For 12 films with (110) faces, we calculated the work function and density of states near the Fermi level with rev-vdW-DF2, using VASP. The results are collected in the table. Note the two steps: the structures were relaxed with PBEsol, and the properties were calculated afterwards with a different method.

```
crystal         crystal structure                     film  work function (eV)  DOS within 0.2 eV of the Fermi level (states/eV per atom)
AlIr(110)                       –  11 Å, Al at the surface               5.266                                                      0.327
HfTiC2(110)                P4/mmm                    6.7 Å               4.323                                                      0.244
Cs2WCl6(110)                    –   7 Å, Cl at the surface               4.323                                                      1.508
Ti4CO(110)                      –   7 Å, Ti at the surface               3.540                                                      1.238
FeRh2(110)                      –   8 Å, Fe at the surface               4.381                                                      1.343
RaHf2(110)                      –  11 Å, Hf at the surface               3.692                                                      2.143
TiNbSi4(110)                 F222                    8.3 Å               4.441                                                      0.481
Al3Ir5W2(110)                   –   11 Å, W at the surface               5.196                                                      0.664
Al3Ga2Ir5(110)                  –  11 Å, Ga at the surface               5.208                                                      0.323
V2MnCo(110)                P4/mmm                    8.1 Å               4.840                                                      0.947
Ac(110)                         –  10 Å, Ac at the surface               2.991                                                      1.772
Al2CoCu(110)               P4/mmm                    8.0 Å               4.877                                                      0.539
```

In most cases, the crystals whose work function is larger are those whose density of states near the Fermi level is lower. Al3Ir5W2(110) and HfTiC2(110) go against this tendency. The work function is 5.196 eV for Al3Ir5W2(110) and 4.323 eV for HfTiC2(110), so it is larger for Al3Ir5W2(110), but the density of states near the Fermi level of Al3Ir5W2(110) is higher: 0.664 states/eV per atom compared with 0.244 states/eV per atom.

The 4 crystals that contain aluminium have a mean work function of 5.137 eV, the others one of 4.066 eV. The work function ranges from 2.991 eV for Ac(110) to 5.266 eV for AlIr(110). A close work function does not mean a close density of states near the Fermi level. For HfTiC2(110), the work function is 4.323 eV and the density of states near the Fermi level 0.244 states/eV per atom, for FeRh2(110) the work function is 4.381 eV and the density of states near the Fermi level 1.343 states/eV per atom.